### Effective hole mass, energy above the bulk and effective electron mass of sheets that contain lead

For 6 sheets that contain lead, the effective hole mass, energy above the bulk and effective electron mass given below were obtained from PBE+D3(BJ) calculations carried out in GPAW.

| crystal | form | hole mass (mₑ) | energy above the bulk (J/m²) | electron mass (mₑ) |
|---|---|---|---|---|
| TiPbCl6 | 2 layers | 1.80 | 0.190 | 4.932 |
| SiPbCS | single layer | 0.45 | 0.227 | 0.244 |
| PbO | 2 layers | 1.81 | 0.411 | 0.291 |
| MgPb3I8 | single layer | 1.99 | 0.200 | 0.294 |
| PbI2 | 3 layers | 6.00 | 0.205 | 0.251 |
| GePbAs2 | single layer | 0.31 | 0.637 | 0.191 |

Effective electron mass and energy above the bulk are negatively correlated in this set: crystals whose effective electron mass is larger mostly have a lower energy above the bulk. The trend does not hold for PbO and SiPbCS. Although the effective electron mass of PbO, 0.291 mₑ, is larger than that of SiPbCS, 0.244 mₑ, the energy above the bulk of PbO (0.411 J/m²) is higher than that of SiPbCS (0.227 J/m²). The energy above the bulk ranges from 0.190 J/m² for TiPbCl6 to 0.637 J/m² for GePbAs2.